Computed band gaps of crystals that contain nitrogen

The table holds calculated band gaps. It covers 9 crystals that contain nitrogen. The method is HSE06@PBE, and the program is GPAW 26.7.0. The crystal structures were relaxed with PBE before these calculations. The column of mean atomic mass comes from the chemical formula alone.

```
crystal        structure  mean atomic mass (u)  band gap (eV)
Y3Al3Sb2N8            Pm                    44            0.9
Ga6P5N              P31m                    49            1.3
Y3Al2InN6           P3m1                    43            2.1
MgZn3Si2Sn2N8         C2                    39            2.7
NaAgN2O4              Cm                    28            3.6
Si4GeSnN8             Pm                    30            4.0
Al5InN6             P31m                    28            4.2
Si3N4             P6_3/m                    20            5.7
AlGaN2O8              C2                    21            6.2
```

The band gaps mostly run against the mean atomic masses. A crystal with a higher mean atomic mass usually has a smaller band gap. Ga6P5N and Y3Al3Sb2N8 run against this tendency. The mean atomic mass of Ga6P5N is higher, at 49 u against 44 u. Yet its band gap is larger, at 1.3 eV against 0.9 eV. The band gap ranges from 0.9 eV for Y3Al3Sb2N8 to 6.2 eV for AlGaN2O8.